The calculations used PBEsol in PySCF and cover 8 films that contain tin. For each, the table gives the band gap and surface energy.

```
crystal	crystal structure	film	band gap (eV)	surface energy (J/m²)
SnPb5Se6(010)	C2/m	6.4 Å	0.000	0.56
Si2Sn(100)	I4/mmm	6.7 Å	0.000	0.35
AlAu2Sn(11-20)	P-6m2	4.1 Å	0.000	0.72
SnSb(100)	I-4m2	14.9 Å	0.000	0.38
KSn2AsBr2(11-20)	P-6m2	8.3 Å	0.483	0.28
Ge2SnSe3(010)	Cm	8.0 Å	0.770	0.30
SnSeS(110)	I4_1md	7.9 Å	0.655	0.35
IrSn(10-10)	NiAs type	10.4 Å	0.000	1.42
```

Of all crystals listed, IrSn(10-10) has the highest surface energy (1.42 J/m²), while KSn2AsBr2(11-20) has the lowest surface energy (0.28 J/m²). Crystals with a larger band gap tend to have a lower surface energy. The tendency does not hold for Ge2SnSe3(010) and KSn2AsBr2(11-20). Although Ge2SnSe3(010) has a larger band gap, 0.770 eV compared with 0.483 eV, its surface energy of 0.30 J/m² is higher than the 0.28 J/m² of KSn2AsBr2(11-20).